## Surface energy, band gap and mean nearest-neighbour distance of films that contain strontium

Calculations with r2SCAN in VASP 6.6.1 gave the surface energy, band gap and mean nearest-neighbour distance of the 14 films that contain strontium listed here.

| crystal | crystal structure | film | surface energy (J/m²) | band gap (eV) | mean nearest-neighbour distance (Å) |
|---|---|---|---|---|---|
| SrBrF(100) | P4/nmm | 8.3 Å | 0.51 | 5.05 | 2.6621 |
| SrS(001) | rock salt | 12.0 Å | 0.46 | 2.95 | 2.9882 |
| Sr2SeS(110) | P4/mmm | 9.3 Å | 0.42 | 2.89 | 3.0311 |
| SrSe(110) | rock salt | 13.2 Å | 0.81 | 2.35 | 3.0553 |
| SrMgSe2(110) | P4/mmm | 8.9 Å | 0.27 | 1.52 | 2.8062 |
| Sr4CoCuN4(100) | C2/m | 12.4 Å | 0.71 | 0.19 | 2.0949 |
| SrB6(110) | Pm-3m | 5.9 Å | 2.94 | 0.00 | 1.8550 |
| SrAg4Sb2(10-10) | R-3m | 5.4 Å | 0.77 | 0.00 | 2.8273 |
| SrHfB2C2(11-20) | P-3m1 | 7.4 Å | 1.02 | 0.00 | 1.9764 |
| SrScSi4(100) | I-4m2 | 6.3 Å | 0.78 | 0.00 | 2.5288 |
| SrAlSi(11-20) | P-6m2 | 8.5 Å | 0.99 | 0.00 | 2.7308 |
| SrPd2P2(100) | I4/mmm | 8.4 Å | 0.94 | 0.00 | 2.4813 |
| SrAl4(100) | I4/mmm | 11.0 Å | 0.86 | 0.00 | 2.7951 |
| SrCaN(110) | P2/m | 6.3 Å | 0.59 | 0.00 | 2.3720 |

SrB6(110) had the highest surface energy in the table (2.94 J/m²), and SrMgSe2(110) had the lowest surface energy (0.27 J/m²). Band gap and surface energy tended to move in opposite directions: where the band gap was larger, the surface energy was mostly lower. SrSe(110) and SrCaN(110) did not follow this tendency. SrSe(110) had the larger band gap of the two (2.35 eV against 0.00 eV), but its surface energy of 0.81 J/m² was higher than the 0.59 J/m² of SrCaN(110).